Point defects in crystals that contain oxygen: density of states near the Fermi level, outward shift of the neighbours and maximum shift of a host atom

The table contains 6 point defects in crystals that contain oxygen together with their density of states near the Fermi level, outward shift of the neighbours and maximum shift of a host atom, which were calculated with PBE in VASP.

| crystal | crystal structure | defect | DOS within 0.4 eV of the Fermi level (states/eV per atom) | mean outward shift of neighbours (Å) | max. shift of a host atom (Å) |
|---|---|---|---|---|---|
| Re2MoO9 | Cmmm | Mo-on-Re antisite, cell of 24 atoms | 0.217 | 0.0 | 0.02 |
| InCu3O2 | R-3m | In vacancy, cell of 23 atoms | 0.178 | 0.0 | 0.04 |
| Ag2O | CdI2 type | O vacancy, cell of 26 atoms | 0.435 | -0.1 | 0.13 |
| Ag5Pb2O6 | P-31m | Ag-on-Pb antisite, cell of 26 atoms | 0.228 | 0.0 | 0.37 |
| CaPt3O4 | Pm-3n | Pt-on-Ca antisite, cell of 32 atoms | 0.367 | 0.1 | 0.41 |
| RuBiO3 | R3c | Bi-on-Ru antisite, cell of 30 atoms | 0.474 | 0.2 | 0.42 |

Crystals with a larger maximum shift of a host atom tended to have a larger outward shift of the neighbours as well. The trend was broken by the O vacancy in Ag2O and the Mo-on-Re antisite in Re2MoO9: although the maximum shift of a host atom of the O vacancy in Ag2O (0.13 Å) was larger than that of the Mo-on-Re antisite in Re2MoO9 (0.02 Å), its outward shift of the neighbours (-0.1 Å) was smaller than that of the Mo-on-Re antisite in Re2MoO9 (0.0 Å). Of all the crystals in the table, the Bi-on-Ru antisite in RuBiO3 had the largest outward shift of the neighbours (0.2 Å), and the O vacancy in Ag2O had the smallest outward shift of the neighbours (-0.1 Å).